## Mean nearest-neighbour distance, density, formation energy and density of states near the Fermi level of crystals that contain iridium

The table lists mean nearest-neighbour distance, density, formation energy and density of states near the Fermi level for 12 crystals that contain iridium. We compute every value with PBEsol, running GPAW.

| crystal | structure | mean nearest-neighbour distance (Å) | density (g/cm³) | formation energy (eV/atom) | DOS within 0.2 eV of the Fermi level (states/eV per atom) |
|---|---|---|---|---|---|
| Al4NiIrRu2 | R-3m | 2.522 | 9.03 | -0.76 | 0.18 |
| IrMoO5 | Amm2 | 1.876 | 6.83 | -1.35 | 0.27 |
| Al2RhIr | P4/mmm | 2.583 | 10.87 | -0.99 | 0.28 |
| LaIr3Si2 | P6/mmm | 2.576 | 12.88 | -0.93 | 0.32 |
| Al3CuPtIr | Pmmm | 2.469 | 9.13 | -0.40 | 0.34 |
| TiVIrMo | F-43m | 2.641 | 11.33 | -0.52 | 0.39 |
| NiIrSiGe | P4mm | 2.424 | 11.03 | -0.39 | 0.39 |
| IrSn2 | fluorite | 2.744 | 11.21 | -0.32 | 0.43 |
| PdIrGe | P6_3/mmc | 2.552 | 14.35 | -0.12 | 0.54 |
| Ti3Ir3Si2Ge | P-62m | 2.489 | 10.73 | -0.89 | 0.67 |
| Ga3Ir4Si | Im-3m | 2.611 | 15.25 | -0.38 | 0.71 |
| NbCo2Ir | P4/mmm | 2.611 | 13.20 | -0.35 | 0.81 |

The table shows a clear tendency. Crystals whose density of states near the Fermi level is higher mostly have a density that is higher too. Not every pair follows it. Ti3Ir3Si2Ge has a density of states near the Fermi level of 0.67 states/eV per atom and LaIr3Si2 one of 0.32 states/eV per atom, but the density of Ti3Ir3Si2Ge is 10.73 g/cm³, which is lower than the 12.88 g/cm³ of LaIr3Si2. Of all these crystals, IrMoO5 shows the lowest density at 6.83 g/cm³, while Ga3Ir4Si reaches 15.25 g/cm³, the highest density here.